### Crystals that contain tungsten: formation energy and mean nearest-neighbour distance

We report the formation energy and mean nearest-neighbour distance of 18 crystals that contain tungsten, calculated at the PET-OMat-S level with UPET 0.3.1.

```
crystal           formation energy (eV/atom)  mean nearest-neighbour distance (Å)
Ti2W2CN (I-4m2)                        −0.53                                2.042
TiNbWN3 (Imm2)                         −0.89                                2.122
W2N (R-3m)                             −0.17                                2.180
Ta2Nb2WC5 (R-3m)                       −0.42                                2.217
ZrWSi2 (P-6m2)                         −0.21                                2.487
Nb2Co9W (R3m)                          −0.14                                2.491
Pt2WMo5 (P-4m2)                        −0.10                                2.570
TiCoRuW (P4mm)                         −0.18                                2.587
Co3Ir3W2 (Amm2)                        −0.22                                2.594
WMoSi3Ge (Amm2)                        −0.29                                2.624
NbW4Si7Ge3 (Cm)                        −0.23                                2.639
AgW (Cmmm)                              0.65                                2.698
Al2W (I4/mmm)                           0.01                                2.699
NbAl6W (C2/m)                          −0.28                                2.703
WMo2 (P4/mmm)                          −0.01                                2.743
NbW2 (Cmmm)                            −0.03                                2.764
Mg14GaW (Amm2)                          0.13                                3.013
In3W (Fm-3m)                            0.90                                3.049
```

A larger mean nearest-neighbour distance mostly goes with a higher formation energy, though not in every case. This does not hold for NbAl6W and Pt2WMo5: NbAl6W has the larger mean nearest-neighbour distance (2.703 Å against 2.570 Å), but its formation energy is lower (−0.28 eV/atom against −0.10 eV/atom). WMoSi3Ge and W2N also deviate from this trend. Although WMoSi3Ge has the larger mean nearest-neighbour distance (2.624 Å against 2.180 Å for W2N), its formation energy is lower, at −0.29 eV/atom compared with −0.17 eV/atom.